For 6 crystals that contain oxygen, the density, mean nearest-neighbour distance and band gap were calculated with vdW-DF using SIESTA. The results are given below. The mean atomic mass in the table is taken from the chemical formula, not from the calculations.

| crystal | structure | density (g/cm³) | mean atomic mass (u) | mean nearest-neighbour distance (Å) | band gap (eV) |
|---|---|---|---|---|---|
| TiNbO4 | Pmn2_1 | 4.86 | 34 | 2.00 | 0.0 |
| Ti4C3O | Cmmm | 4.83 | 30 | 2.16 | 0.0 |
| V2Mn2O7 | C2/m | 3.71 | 29 | 1.81 | 0.6 |
| NbAlO4 | P-4m2 | 4.88 | 31 | 1.92 | 2.0 |
| BaTiSnPbO6 | Imm2 | 6.35 | 61 | 2.09 | 2.4 |
| HfO2 | I4_1/amd | 8.01 | 70 | 2.08 | 4.4 |

Where the density is higher, the band gap is usually larger as well. The tendency does not hold for TiNbO4 and V2Mn2O7. Although TiNbO4 has the higher density, 4.86 g/cm³ compared with 3.71 g/cm³, its band gap of 0.0 eV is smaller than the 0.6 eV of V2Mn2O7. TiNbO4 and NbAlO4 have nearly the same density (4.86 g/cm³ and 4.88 g/cm³), but their band gap differs clearly: 0.0 eV against 2.0 eV.